### Effective hole mass and band gap for a set of crystals that contain aluminium

The table below lists the effective hole mass and band gap of 6 crystals that contain aluminium, calculated with PBE in SIESTA 5.4.2. Prior to the calculations, each structure was relaxed with PBEsol.

```
crystal,structure,hole mass (mₑ),band gap (eV)
Zn3AlGaO6,R3m,1.2,1.513
NbAlPb2O6,P4/mmm,0.5,0.776
Al2In3P5,R3m,0.3,1.264
AlGa5P6,Cm,0.2,1.634
Al5Ga2As7,C2,0.2,1.558
AlGa2SbAs2,Pmn2_1,0.1,0.686
```

Of all entries, AlGa5P6 has the largest band gap at 1.634 eV, while AlGa2SbAs2 has the smallest at 0.686 eV. Sorting by band gap does not bring the effective hole masses into any recognisable pattern. Band gaps calculated with PBE are usually smaller than measured ones.